In this experiment the electron affinity and band gap of 10 films with (10-10) faces were computed with PBE, and SIESTA was used for all runs. The table collects the results. Lattice and atomic positions were taken from an earlier relaxation carried out with PBEsol.

```
crystal	crystal structure	film	electron affinity (eV)	band gap (eV)
ZrSiC2(10-10)	P6_3mc	11.5 Å	2.5	0.155
Al6SeC3S2(10-10)	P31m	15.5 Å	3.0	1.490
Sc2InN3(10-10)	P-3m1	8.4 Å	3.1	0.330
BaP2C(10-10)	R-3m	6.0 Å	3.2	0.186
AlAs(10-10)	wurtzite	6.9 Å	3.7	1.628
GaN(10-10)	wurtzite	11.0 Å	3.8	1.723
GaAs(10-10)	wurtzite	13.9 Å	3.8	0.961
Al2InN3(10-10)	–	8 Å, In at the surface	3.9	0.606
HgTe(10-10)	wurtzite	12.0 Å	4.2	0.701
InN(10-10)	wurtzite	12.3 Å	4.7	0.321
```

The band gap spans from 0.155 eV for ZrSiC2(10-10) to 1.723 eV for GaN(10-10). In these data the band gap does not follow the electron affinity in any evident way. The 3 crystals that contain aluminium have a mean band gap of 1.241 eV, the others one of 0.625 eV.